# Computed mean nearest-neighbour distance, electron affinity and minimum direct gap of films that contain sulfur

Here you find 8 films that contain sulfur. For each of them, the mean nearest-neighbour distance, electron affinity and minimum direct gap were calculated with r2SCAN+D4 in the unnamed code, and the table shows the results.

```json
[
  {"crystal": "KAuS(100)", "crystal structure": "Cmcm", "film": "15.7 Å", "mean nearest-neighbour distance (Å)": 2.6061, "electron affinity (eV)": 2.099, "minimum direct gap (eV)": 2.424},
  {"crystal": "MgCdS2(11-20)", "crystal structure": "P3m1", "film": "6.0 Å", "mean nearest-neighbour distance (Å)": 2.4179, "electron affinity (eV)": 3.368, "minimum direct gap (eV)": 3.058},
  {"crystal": "InAg2BS4(100)", "crystal structure": "I-4", "film": "11.1 Å", "mean nearest-neighbour distance (Å)": 2.1256, "electron affinity (eV)": 3.588, "minimum direct gap (eV)": 1.702},
  {"crystal": "ZnBe3TeSe2S(010)", "crystal structure": "Cm", "film": "15.2 Å", "mean nearest-neighbour distance (Å)": 2.2055, "electron affinity (eV)": 3.788, "minimum direct gap (eV)": 2.108},
  {"crystal": "AgGaS2(110)", "crystal structure": "I-42d", "film": "6.0 Å", "mean nearest-neighbour distance (Å)": 2.2802, "electron affinity (eV)": 3.798, "minimum direct gap (eV)": 2.367},
  {"crystal": "Cu2SiS3(110)", "crystal structure": "Cmc2_1", "film": "16.3 Å", "mean nearest-neighbour distance (Å)": 2.1519, "electron affinity (eV)": 3.852, "minimum direct gap (eV)": 1.836},
  {"crystal": "In2S3(10-10)", "crystal structure": "R-3c", "film": "3.8 Å", "mean nearest-neighbour distance (Å)": 2.4700, "electron affinity (eV)": 4.318, "minimum direct gap (eV)": 2.310},
  {"crystal": "Ag2S3(100)", "crystal structure": "Fdd2", "film": "9.0 Å", "mean nearest-neighbour distance (Å)": 2.2453, "electron affinity (eV)": 4.603, "minimum direct gap (eV)": 1.027}
]
```

The minimum direct gap ranges from 1.027 eV for Ag2S3(100) to 3.058 eV for MgCdS2(11-20). As a tendency, a crystal with a larger minimum direct gap also has a larger mean nearest-neighbour distance. Cu2SiS3(110) and Ag2S3(100) go against this tendency. The minimum direct gap is 1.836 eV for Cu2SiS3(110) and 1.027 eV for Ag2S3(100), so it is larger for Cu2SiS3(110), but the mean nearest-neighbour distance of Cu2SiS3(110) is smaller: 2.1519 Å compared with 2.2453 Å. Averaged over the 3 crystals that contain silver, the minimum direct gap comes to 1.699 eV. The other crystals average 2.347 eV.